Listed here are 13 crystals of space group C2/m with their formation energy, effective hole mass and volume per atom. These are calculated values, obtained with PBEsol in GPAW 26.7.0, not measurements.

```
crystal      formation energy (eV/atom)  hole mass (mₑ)  volume per atom (Å³)
TiO2                             −3.106             3.8                11.877
Zr3HfO8                          −3.485             2.0                12.612
ZrSi3O8                          −2.783             1.6                 9.020
HfSi3O8                          −2.794             1.5                 9.011
LiCrS2                           −1.042             1.4                15.028
Si6GeSnO16                       −2.425             1.3                 8.617
In2Ge2O7                         −1.672             1.2                13.077
La8TeSe2SO8                      −3.083             0.8                20.416
Ba2BiSbO6                        −2.110             0.8                15.567
Na2LiY3S6                        −1.909             0.7                21.290
LaSc4InN6                        −1.477             0.5                12.592
YSc4InN6                         −1.628             0.5                11.896
SiGe3                             0.027             0.1                22.154
```

Broadly, the formation energy moves against the effective hole mass: a larger effective hole mass mostly goes with a lower formation energy. One exception is LiCrS2. Its effective hole mass is larger than that of Na2LiY3S6 (1.4 mₑ against 0.7 mₑ), yet its formation energy is higher (−1.042 eV/atom against −1.909 eV/atom). Comparing Si6GeSnO16 with La8TeSe2SO8 gives one more exception: Si6GeSnO16 has a larger effective hole mass, 1.3 mₑ against 0.8 mₑ, yet a higher formation energy, −2.425 eV/atom against −3.083 eV/atom. Of the crystals listed, 8 contain oxygen. Their mean effective hole mass is 1.6 mₑ, while that of the others is 0.6 mₑ. Among these crystals the effective hole mass is largest for TiO2 and smallest for SiGe3, with values of 3.8 mₑ and 0.1 mₑ. Whether all of these crystals can be prepared is not something these calculations can answer. Some are known only from calculations.